**Computed formation energy, density of states near the Fermi level and Fermi velocity for crystals of space group Imma**

The following table gives the formation energy, density of states near the Fermi level and Fermi velocity of 7 crystals of space group Imma, as calculated with r2SCAN in GPAW 26.7.0.

| crystal | formation energy (eV/atom) | DOS within 0.2 eV of the Fermi level (states/eV per atom) | mean Fermi velocity (×10⁵ m/s) |
|---|---|---|---|
| TaRu | -0.2771 | 0.6 | 4.50 |
| VRu | -0.2607 | 0.9 | 3.75 |
| RuW | 0.2415 | 1.0 | 3.40 |
| TiRu | -0.5780 | 0.7 | 4.05 |
| InCu | 0.0747 | 0.3 | 10.85 |
| WMo | -0.0033 | 0.5 | 7.52 |
| MnRu | -0.0008 | 0.7 | 3.51 |

Among these crystals, TiRu had the lowest formation energy (-0.5780 eV/atom) and RuW the highest (0.2415 eV/atom). The Fermi velocity did not follow the formation energy in any recognizable way among these crystals.